The table lists formation energies for 10 crystals of space group Cm that contain oxygen, calculated at the PBEsol level with CP2K. The mean atomic mass is not a calculated result but follows from the formula.

| crystal | formation energy (eV/atom) | mean atomic mass (u) |
|---|---|---|
| GaIn3O6 | -1.5470 | 51.0 |
| Ta2NbAsO10 | -2.3315 | 49.3 |
| ZrHfNb2O8 | -2.9984 | 48.6 |
| ScIn3O6 | -2.0092 | 48.5 |
| WGeO5 | -1.8130 | 48.1 |
| Nb2B2S7O | -0.8266 | 37.3 |
| ScGa3O6 | -2.2667 | 35.0 |
| ZrSiN2O | -1.8050 | 32.7 |
| SiGeO4 | -2.1168 | 27.5 |
| ScAl3O6 | -3.1147 | 22.2 |

The formation energy and the mean atomic mass show no clear relation in this table. Along ScAl3O6 -3.1147 eV/atom, ScGa3O6 -2.2667 eV/atom, ScIn3O6 -2.0092 eV/atom, where only one element changes down its group, the formation energy rises at each step. The formation energy barely separates WGeO5 (-1.8130 eV/atom) from ZrSiN2O (-1.8050 eV/atom). The mean atomic mass does: 48.1 u against 32.7 u.